Maximum atomic spin moment and maximum gap near the Fermi level of point defects in crystals that contain indium

Below you'll find 8 point defects in crystals that contain indium with their maximum atomic spin moment and maximum gap near the Fermi level. These are calculated values. The method was HSE06, run in VASP. The crystal structures had been relaxed beforehand with r2SCAN, a different method from the one used here.

```json
[
  {"crystal": "In5As4P", "crystal structure": "R3m", "defect": "As vacancy (site 3 of 4), cell of 29 atoms", "max. spin moment of an atom (μB)": 0.11, "max. gap near the Fermi level (eV)": 0.3},
  {"crystal": "Ga2InP3", "crystal structure": "P6_3mc", "defect": "P vacancy (next to 1 Ga and 3 In), cell of 35 atoms", "max. spin moment of an atom (μB)": 0.24, "max. gap near the Fermi level (eV)": 0.5},
  {"crystal": "InCuSe2", "crystal structure": "I-42d", "defect": "Mo-doped, cell of 32 atoms", "max. spin moment of an atom (μB)": 0.85, "max. gap near the Fermi level (eV)": 0.4},
  {"crystal": "Al2In4SbAs5", "crystal structure": "Cm", "defect": "As vacancy (site 4 of 5), cell of 35 atoms", "max. spin moment of an atom (μB)": 0.05, "max. gap near the Fermi level (eV)": 0.7},
  {"crystal": "InAs", "crystal structure": "zinc blende", "defect": "Ti-doped, cell of 32 atoms", "max. spin moment of an atom (μB)": 0.88, "max. gap near the Fermi level (eV)": 0.4},
  {"crystal": "Ga3InSe4", "crystal structure": "–", "defect": "Hg-doped, sheet, cell of 32 atoms", "max. spin moment of an atom (μB)": 0.11, "max. gap near the Fermi level (eV)": 1.6},
  {"crystal": "InP", "crystal structure": "zinc blende", "defect": "Ir-doped, cell of 32 atoms", "max. spin moment of an atom (μB)": 0.88, "max. gap near the Fermi level (eV)": 0.3},
  {"crystal": "GaInS2", "crystal structure": "–", "defect": "Ga vacancy, sheet, cell of 35 atoms", "max. spin moment of an atom (μB)": 0.07, "max. gap near the Fermi level (eV)": 1.9}
]
```

3 crystals in the table contain gallium. Their mean maximum gap near the Fermi level is 1.3 eV, against 0.4 eV for the others. Maximum gap near the Fermi level and maximum atomic spin moment mostly move in opposite directions. Where the maximum gap near the Fermi level is larger, the maximum atomic spin moment is usually smaller. Compare Mo-doped InCuSe2 with the As vacancy in In5As4P. Mo-doped InCuSe2 has the larger maximum gap near the Fermi level of the two, 0.4 eV against 0.3 eV. Its maximum atomic spin moment is still larger, 0.85 μB against 0.11 μB.